A table of crystals that contain nickel with their net spin moment per atom and density of states near the Fermi level

The table below lists the net spin moment per atom and density of states near the Fermi level of 12 crystals that contain nickel, as calculated with r2SCAN+rVV10 in VASP 6.6.1. The geometries were not optimized anew: they had been relaxed beforehand with PBE. Unlike the other columns, the mean atomic mass is not calculated but obtained from the formula of each crystal.

```
crystal,mean atomic mass (u),net moment per atom (μB),DOS within 0.2 eV of the Fermi level (states/eV per atom)
CdNiAu3Se4 (P-43m),120,0.1,0.5
Hf2CoNi3Si4 (C222),70,0.1,0.4
CdNiAg3Se4 (P-43m),90,0.1,0.6
CaNi3C (Pm-3m),46,0.4,0.5
CoNiF4 (Cmmm),32,0.8,0.8
Fe2NiPtB2 (Fmm2),65,0.9,0.5
Mn3Ni3Ge2 (R-3m),61,1.0,0.6
MnAlNi (P6_3/mmc),47,1.3,0.4
FeNi3 (Cu3Au type),58,1.3,0.6
MnNiSb (half-Heusler),78,1.4,0.3
FeCoNiPt (Pmmm),92,1.5,0.5
Fe3Co2Ni (Cmmm),57,2.2,0.8
```

No clear tendency links the mean atomic mass with the net spin moment per atom in this set of crystals. For FeNi3 and Fe3Co2Ni, the mean atomic masses are nearly equal (58 u, 57 u), whereas the net spin moments per atom, 1.3 μB and 2.2 μB, differ markedly. If we separate the 4 crystals that contain iron from the rest, we find a mean net spin moment per atom of 1.5 μB for them and of 0.7 μB for the others.

Calculations of this kind leave open whether every one of these crystals can be made, and some of them exist only on paper.